# Table of shear modulus and elastic constant C44 for crystals of space group P-3m1

This table collects calculated shear modulus and elastic constant C44 for 14 crystals of space group P-3m1. All values come from SevenNet-l3i5+D3(BJ) calculations carried out in SevenNet.

```
crystal    shear modulus (GPa)  C44 (GPa)
Mg3Bi2                    9.84      13.29
Na3LiS4                  11.86      10.75
Zn2Al2Se5                17.44      11.76
CeCuSnH                  31.81      45.00
HfTiS4                   31.97      19.39
CaMg2As2                 32.48      38.52
LaScF6                   32.66      20.82
YScF6                    43.00      28.65
CeCuSiH                  44.69      51.12
AlInCu2O4                48.61      25.16
AlGaCu2O4                64.68      29.78
Zr2GeO6                  65.52     141.23
CaMg2N2                  75.47      84.36
YScAl2O6                 86.29     130.28
```

Of the crystals listed, YScAl2O6 has the highest shear modulus, at 86.29 GPa, and Mg3Bi2 the lowest, at 9.84 GPa. There is a general tendency for the shear modulus to be higher in crystals with a higher elastic constant C44. One exception is CeCuSnH: its elastic constant C44 of 45.00 GPa is higher than the 25.16 GPa of AlInCu2O4, but its shear modulus, 31.81 GPa, is lower than that of AlInCu2O4, 48.61 GPa. Among the entries, 4 crystals contain oxygen. Their mean shear modulus is 66.28 GPa, while that of the others is 33.12 GPa. Such calculations leave open whether each of these crystals can be made, and some of them exist only on paper.